## Calculated formation energy, shear modulus and volume per atom of crystals that contain germanium

This table contains 13 crystals that contain germanium together with their formation energy, shear modulus and volume per atom, each calculated with SevenNet-0 as implemented in SevenNet. The calculations give no information on the synthesizability of all of these crystals. Several exist only as computed structures.

| crystal | structure | formation energy (eV/atom) | shear modulus (GPa) | volume per atom (Å³) |
|---|---|---|---|---|
| Sc2SiGeO7 | Cm | −2.89 | 57.3 | 12.336 |
| YTaSiGeO8 | I-4m2 | −2.65 | 68.1 | 11.839 |
| Ti2GeO6 | C2 | −2.59 | 16.6 | 18.381 |
| ZnCdGeO4 | Imma | −1.37 | 49.2 | 12.242 |
| Pd6Si2Ge | P-6 | −0.64 | 25.1 | 14.918 |
| PdPt3Ge4 | Pm | −0.49 | 16.7 | 16.801 |
| Pd3PtGe4 | Pm | −0.47 | 18.1 | 16.704 |
| NiPdSiGe | Pmc2_1 | −0.46 | 31.9 | 14.262 |
| GePb3Se4 | P4/mmm | −0.45 | 23.1 | 28.551 |
| Ni3PdSiGe3 | Pm | −0.38 | 29.8 | 14.009 |
| CoRuSiGe | P4mm | −0.33 | 20.3 | 12.402 |
| SiGe11 | P3m1 | 0.00 | 17.4 | 23.422 |
| Si3Ge8Sn6C3 | Pm | 0.44 | 18.7 | 22.135 |

A higher shear modulus is mostly accompanied by a smaller volume per atom in this table. Compared with PdPt3Ge4, GePb3Se4 has a higher shear modulus (23.1 GPa against 16.7 GPa) and nevertheless a larger volume per atom (28.551 Å³ against 16.801 Å³). The volume per atom ranges from 11.839 Å³ for YTaSiGeO8 to 28.551 Å³ for GePb3Se4. The 4 crystals that contain oxygen have a mean volume per atom of 13.700 Å³, compared with 18.134 Å³ for the others.